**Computed shear modulus, Poisson's ratio and formation energy of crystals that contain phosphorus**

Each row is one of 10 crystals that contain phosphorus. The columns give the shear modulus, Poisson's ratio and formation energy. These are calculated values, obtained with PET-OMAD-S in UPET 0.3.1.

```
crystal               shear modulus (GPa)  Poisson's ratio  formation energy (eV/atom)
Al3Sb2P (Imm2)                         31             0.28                      −0.237
InPd2P (Pmn2_1)                        39             0.36                      −0.505
Ga3BiSbP (P3m1)                        24             0.30                      −0.073
GaP (WC type)                          22             0.38                       0.074
LiMgP (half-Heusler)                   41             0.19                      −0.767
B3SbAsP (Imm2)                         96             0.21                       0.045
La4P3Te (Pm-3m)                        20             0.38                      −1.390
AlGa2In3AsP5 (P1)                      34             0.29                      −0.302
Al4AsP3 (Pm)                           35             0.29                      −0.259
La4As3P (Pm-3m)                        17             0.40                      −1.390
```

The table shows a trend. Where the shear modulus is higher, the Poisson's ratio is mostly lower. Compare InPd2P and Al3Sb2P. InPd2P has the higher shear modulus, 39 GPa against 31 GPa. But its Poisson's ratio is higher, 0.36 against 0.28. B3SbAsP has the highest shear modulus in the table, 96 GPa. La4As3P has the lowest shear modulus, 17 GPa. For the 3 crystals that contain antimony, the shear modulus averages 50 GPa. For the remaining crystals it averages 30 GPa.